## Calculated ionisation energy and minimum direct gap of films that contain silicon

For 8 films that contain silicon, the ionisation energy and minimum direct gap were calculated with PBE. The program used was VASP. The table below shows the results. Before these calculations, the structures had been relaxed with PBEsol, which is a different method.

<table>
<tr><th>crystal</th><th>crystal structure</th><th>film</th><th>ionisation energy (eV)</th><th>minimum direct gap (eV)</th></tr>
<tr><td>SiSn(010)</td><td>Cm</td><td>8.4 Å, H-capped</td><td>4.6</td><td>1.00</td></tr>
<tr><td>LaTaSi2O8(100)</td><td>I-4m2</td><td>6.9 Å</td><td>7.2</td><td>3.31</td></tr>
<tr><td>SiGe4Sn(100)</td><td>Imm2</td><td>8.2 Å, H-capped</td><td>4.5</td><td>0.76</td></tr>
<tr><td>Sc2Si2O7(110)</td><td>C2/m</td><td>5.1 Å</td><td>7.0</td><td>3.79</td></tr>
<tr><td>Si3GeC2(100)</td><td>C2</td><td>14.9 Å</td><td>5.1</td><td>0.24</td></tr>
<tr><td>SiGeSn2(11-20)</td><td>R3m</td><td>4.3 Å, H-capped</td><td>4.9</td><td>1.96</td></tr>
<tr><td>Lu2Si2O7(110)</td><td>C2/m</td><td>15.9 Å</td><td>6.6</td><td>4.14</td></tr>
<tr><td>Si3Ge2Sn(11-20)</td><td>P3m1</td><td>6.0 Å, H-capped</td><td>4.7</td><td>1.47</td></tr>
</table>

Of all crystals in the table, Lu2Si2O7(110) has the largest minimum direct gap and Si3GeC2(100) the smallest. When the crystals are compared by ionisation energy, those with a higher ionisation energy mostly also have a larger minimum direct gap.

The tendency does not hold for LaTaSi2O8(100) and Lu2Si2O7(110). For LaTaSi2O8(100), the ionisation energy is 7.2 eV and the minimum direct gap is 3.31 eV. For Lu2Si2O7(110), they are 6.6 eV and 4.14 eV. So LaTaSi2O8(100) has the higher ionisation energy but the smaller minimum direct gap. If we take the 3 crystals that contain oxygen, their average minimum direct gap is 3.75 eV. The remaining crystals average 1.09 eV.